### Values of density, formation energy and mean nearest-neighbour distance for crystals that contain silver

Listed here are the density, formation energy and mean nearest-neighbour distance of 8 crystals that contain silver. Each value was computed with PBE in VASP.

```json
[
  {"crystal": "AgAuPb6 (R-3m)", "density (g/cm³)": 11.117, "formation energy (eV/atom)": 0.0747, "mean nearest-neighbour distance (Å)": 3.1895},
  {"crystal": "NiCuAg4Sn2 (Pmm2)", "density (g/cm³)": 9.373, "formation energy (eV/atom)": 0.0400, "mean nearest-neighbour distance (Å)": 2.8169},
  {"crystal": "In3Ag3Sn2 (Pmm2)", "density (g/cm³)": 7.825, "formation energy (eV/atom)": 0.0651, "mean nearest-neighbour distance (Å)": 2.9507},
  {"crystal": "BeAg4O6 (R-3m)", "density (g/cm³)": 5.485, "formation energy (eV/atom)": -0.4210, "mean nearest-neighbour distance (Å)": 1.9768},
  {"crystal": "AgP3 (Cu3Au type)", "density (g/cm³)": 5.113, "formation energy (eV/atom)": 0.7590, "mean nearest-neighbour distance (Å)": 2.8462},
  {"crystal": "NaAgPdH4 (P4_2/mmc)", "density (g/cm³)": 4.870, "formation energy (eV/atom)": -0.0188, "mean nearest-neighbour distance (Å)": 1.8692},
  {"crystal": "Li2AgAs (Cmcm)", "density (g/cm³)": 4.546, "formation energy (eV/atom)": -0.4769, "mean nearest-neighbour distance (Å)": 2.6193},
  {"crystal": "CuAgCl2 (R3m)", "density (g/cm³)": 4.332, "formation energy (eV/atom)": -0.4230, "mean nearest-neighbour distance (Å)": 2.3927}
]
```

Where the mean nearest-neighbour distance is larger, the formation energy is mostly higher as well. Compare Li2AgAs and NaAgPdH4. The mean nearest-neighbour distance is larger for Li2AgAs (2.6193 Å) than for NaAgPdH4 (1.8692 Å). The formation energy is lower for Li2AgAs (-0.4769 eV/atom) than for NaAgPdH4 (-0.0188 eV/atom).